**Table of density of states near the Fermi level and distance to the site's neighbours for point defects in crystals that contain carbon**

For 10 point defects in crystals that contain carbon, we calculated the density of states near the Fermi level and distance to the site's neighbours with PBEsol, using VASP, and gathered the results in the table.

```
crystal    crystal structure                      defect  DOS within 0.4 eV of the Fermi level (states/eV per atom)  mean distance to neighbours (Å)
Si2Ge2C                  R3m                    8.33% Ga                                                       0.18                            1.988
Si5C                    Imm2                     11.1% B                                                       0.09                            2.010
TaNbC                   P3m1                       25% V                                                       0.41                            2.076
Si2GeC                    Cm                       25% N                                                       0.15                            2.110
Ta2C               CdI2 type   W-doped, cell of 27 atoms                                                       0.29                            2.146
ZrTiCN                  P4mm                       25% V                                                       0.32                            2.221
ZrHf3C2N2               P4mm   P-doped, cell of 32 atoms                                                       0.23                            2.417
Nb3Mo3C5N               P31m                    11.1% Bi                                                       0.43                            2.449
Y2H2C                  P-3m1   B-doped, cell of 30 atoms                                                       0.35                            2.591
LaRh2B2C              I4/mmm  Ce-doped, cell of 30 atoms                                                       0.47                            2.633
```

Of all the crystals here, Ce-doped LaRh2B2C has the largest distance to the site's neighbours (2.633 Å) and Si2Ge2C with 8.33% Ga the smallest (1.988 Å). The distance to the site's neighbours generally follows the density of states near the Fermi level. Crystals with a higher density of states near the Fermi level mostly show a larger distance to the site's neighbours, even if not all of them do. TaNbC with 25% V and P-doped ZrHf3C2N2 go against this trend. TaNbC with 25% V has the higher density of states near the Fermi level (0.41 states/eV per atom against 0.23 states/eV per atom), yet its distance to the site's neighbours is smaller, at 2.076 Å against 2.417 Å. Averaged over the 3 crystals that contain silicon, the distance to the site's neighbours is 2.036 Å. Averaged over all the others, it is 2.362 Å.